This table brings together the minimum optical phonon frequency and c-axis lattice thermal conductivity at 300 K of 7 crystals of space group P4/nmm. The numbers come from calculations with PBEsol in VASP 6.6.1. The mean atomic mass in the table is not a calculated result but follows directly from each formula.

| crystal | min. optical phonon at Γ (cm⁻¹) | mean atomic mass (u) | c-axis lattice thermal conductivity at 300 K (W/(m K)) |
|---|---|---|---|
| Al2GaN3 | 148.8 | 28 | 15 |
| ScInN2 | 114.1 | 47 | 9 |
| LiBeP | 196.5 | 16 | 6 |
| LiBeAs | 113.2 | 30 | 5 |
| LaSCl | -51.5 | 69 | 3 |
| CaClF | 140.5 | 32 | 2 |
| CsLiSe | 55.9 | 73 | 1 |

The highest minimum optical phonon frequency belongs to LiBeP and the lowest minimum optical phonon frequency to LaSCl, with 196.5 cm⁻¹ and -51.5 cm⁻¹ respectively. Sorting the table by minimum optical phonon frequency shows that the mean atomic mass mostly goes the other way, so a higher minimum optical phonon frequency tends to go with a lower mean atomic mass. Not every crystal fits, though. ScInN2 has a minimum optical phonon frequency of 114.1 cm⁻¹ against 113.2 cm⁻¹ for LiBeAs, but its mean atomic mass, at 47 u, is higher than the 30 u of LiBeAs. If a phonon frequency in this table is negative, read it as imaginary. In that case the structure is not stable as it stands.